The defect formation energy and outward shift of the neighbours of 10 point defects in crystals that contain copper were calculated with r2SCAN+D3(BJ), using the unnamed plane-wave code, and are given in the table.

| crystal | crystal structure | defect | defect formation energy (eV) | mean outward shift of neighbours (Å) |
|---|---|---|---|---|
| Cu2O | Pn-3m | O vacancy, cell of 23 atoms | 2.43 | -0.33 |
| Cu3AgO2 | R-3m | Ag-on-Cu antisite, cell of 24 atoms | 0.64 | 0.24 |
| Ba2CuHgS4 | P4/mmm | Hg vacancy, cell of 31 atoms | 1.57 | 0.26 |
| ThCu2Si2 | I4/mmm | Cu-on-Si antisite, cell of 25 atoms | 0.82 | 0.03 |
| ZnCuO2 | P3m1 | O vacancy (site 1 of 6), cell of 47 atoms | 1.88 | 0.36 |
| In4CuAg | I422 | In-on-Cu antisite, cell of 24 atoms | 0.38 | 0.13 |
| Cu2SO4 | Fddd | S-on-Cu antisite, cell of 28 atoms | 0.93 | 0.16 |
| Cu2TeSe | Pmm2 | Se vacancy, cell of 31 atoms | 1.03 | 0.14 |
| LaCu7O12 | Im-3 | La-on-Cu antisite (4-fold site), cell of 40 atoms | -5.53 | 0.39 |
| Ga4InCu3O8 | Pmm2 | Cu vacancy (site 1 of 3), cell of 31 atoms | 1.24 | 0.07 |

Of all entries, the La-on-Cu antisite in LaCu7O12 has the largest outward shift of the neighbours, 0.39 Å, and the O vacancy in Cu2O the smallest outward shift of the neighbours, -0.33 Å. Outward shift of the neighbours and defect formation energy are not clearly related here.

Neutral defects only. Energies assume exchange of atoms with the pure elements.